We use the unnamed code to calculate, with HSE06, the minimum direct gaps of 14 crystals of space group Cm. The table collects the results. The structures come from an earlier relaxation with PBEsol. We obtain the mean atomic mass from the formula alone, not from the calculations.

```json
[
  {"crystal": "ZnCd3HgTe5", "mean atomic mass (u)": 124, "minimum direct gap (eV)": 1.33},
  {"crystal": "ZnCd3HgS5", "mean atomic mass (u)": 76, "minimum direct gap (eV)": 1.84},
  {"crystal": "Si4GeSn3", "mean atomic mass (u)": 68, "minimum direct gap (eV)": 0.62},
  {"crystal": "Zn4Cd3SnO8", "mean atomic mass (u)": 53, "minimum direct gap (eV)": 2.06},
  {"crystal": "Al3SbAsP", "mean atomic mass (u)": 51, "minimum direct gap (eV)": 1.53},
  {"crystal": "ScGa2In3N6", "mean atomic mass (u)": 51, "minimum direct gap (eV)": 1.93},
  {"crystal": "BaSrTi2O6", "mean atomic mass (u)": 42, "minimum direct gap (eV)": 3.88},
  {"crystal": "Sc3GaP4", "mean atomic mass (u)": 41, "minimum direct gap (eV)": 2.23},
  {"crystal": "Si7Sn", "mean atomic mass (u)": 39, "minimum direct gap (eV)": 1.05},
  {"crystal": "B4SbAsP2", "mean atomic mass (u)": 38, "minimum direct gap (eV)": 1.71},
  {"crystal": "YAlGa2O6", "mean atomic mass (u)": 35, "minimum direct gap (eV)": 4.78},
  {"crystal": "Sc2TiSiO7", "mean atomic mass (u)": 25, "minimum direct gap (eV)": 6.01},
  {"crystal": "ScGa2B3N6", "mean atomic mass (u)": 25, "minimum direct gap (eV)": 3.99},
  {"crystal": "AlBN2", "mean atomic mass (u)": 16, "minimum direct gap (eV)": 4.14}
]
```

- We find the largest minimum direct gap for Sc2TiSiO7, at 6.01 eV, and the smallest minimum direct gap for Si4GeSn3, at 0.62 eV.
- The mean atomic mass and the minimum direct gap mostly move in opposite directions in this table.
- Compare Zn4Cd3SnO8 and Si7Sn. The mean atomic mass of Zn4Cd3SnO8 is higher, 53 u against 39 u, but its minimum direct gap is larger: 2.06 eV against 1.05 eV.
- Likewise, BaSrTi2O6 has a higher mean atomic mass than B4SbAsP2 (42 u against 38 u), and still its minimum direct gap of 3.88 eV is larger than the 1.71 eV we compute for B4SbAsP2.
- If we take the 4 crystals that contain oxygen, their minimum direct gap averages 4.18 eV. The rest average 2.04 eV.